Table contents: volume per atom and density of 10 crystals of three elements, from PET-MAD-S 1.6 calculations performed with UPET.

```
crystal             volume per atom (Å³)  density (g/cm³)
VWN2 (Imm2)                         9.38             11.6
Cd5SeS4 (I-4m2)                    26.02              4.9
ZnSiP2 (R3m)                       19.13              3.4
Si4GeSn3 (Pmm2)                    25.54              4.4
TaVP2 (Pmm2)                       14.53              8.4
ThRhSi3 (I4mm)                     17.36              8.0
Hf3Nb2O10 (I4/mmm)                 10.56              9.2
Hf3Si3As8 (Imm2)                   22.28              6.5
MgSbF5 (P2_1/c)                    13.64              4.2
ZrW3O8 (P1)                        10.56             10.1
```

The density ranges from 3.4 g/cm³ for ZnSiP2 to 11.6 g/cm³ for VWN2. A higher density is mostly accompanied by a smaller volume per atom.

For Cd5SeS4 and ZnSiP2 the trend does not hold: Cd5SeS4 has the higher density (4.9 g/cm³, 3.4 g/cm³ for ZnSiP2), and its volume per atom of 26.02 Å³ is larger than the 19.13 Å³ of ZnSiP2. The mean atomic mass of Cd5SeS4 (76.9 u) exceeds that of ZnSiP2 (38.9 u). Because density is mean atomic mass over volume per atom, this is why Cd5SeS4 is denser although its volume per atom is larger. A second exception is Hf3Si3As8 against MgSbF5: the density of Hf3Si3As8 is higher (6.5 g/cm³ against 4.2 g/cm³), yet its volume per atom is larger (22.28 Å³ against 13.64 Å³). Hf3Si3As8 is the denser of the two even though its atoms occupy more volume. The reason is mass: its mean atomic mass is 87.1 u, compared with 34.4 u for MgSbF5, and density equals mean atomic mass divided by volume per atom. The 4 crystals that contain silicon have a mean density of 5.6 g/cm³, against 8.1 g/cm³ for the remainder.